## Calculated minimum optical phonon frequency, band gap and volume per atom of crystals that contain phosphorus

The table below gives the minimum optical phonon frequency, band gap and volume per atom of 8 crystals that contain phosphorus, as calculated with LDA in GPAW 26.7.0. The mean atomic mass given in the table is determined by the composition alone and does not derive from the calculations.

| crystal | structure | mean atomic mass (u) | min. optical phonon at Γ (cm⁻¹) | band gap (eV) | volume per atom (Å³) |
|---|---|---|---|---|---|
| BP | Fmm2 | 21 | 278.32 | 0.00 | 15.9 |
| Al2PN | R3m | 25 | 149.85 | 0.00 | 14.6 |
| Al4AsP3 | Amm2 | 34 | 82.45 | 1.18 | 20.6 |
| GaAlP2 | P-4m2 | 40 | 117.65 | 1.44 | 20.1 |
| GaP | P6_3/mmc | 50 | −131.61 | 0.19 | 23.5 |
| Ga2SbP | P-4m2 | 73 | 68.81 | 0.18 | 23.6 |
| Cd2PI | P3m1 | 96 | 30.59 | 0.00 | 29.4 |
| TaP | I4_1md | 106 | 145.85 | 0.00 | 15.2 |

- A tendency is apparent: the minimum optical phonon frequency is mostly lower in those crystals where the volume per atom is larger.
- The tendency does not hold for BP and Al2PN. With a volume per atom of 15.9 Å³, BP lies above Al2PN at 14.6 Å³, yet the minimum optical phonon frequency of BP is higher, with 278.32 cm⁻¹ against 149.85 cm⁻¹.
- With respect to volume per atom, GaP and Ga2SbP are almost alike, at 23.5 Å³ and 23.6 Å³. With respect to minimum optical phonon frequency, they are not: −131.61 cm⁻¹ against 68.81 cm⁻¹.

Measured band gaps are usually larger than those obtained with LDA. In the table of phonon frequencies, a negative entry denotes an imaginary frequency. Such a value indicates that the structure is not stable in the form given.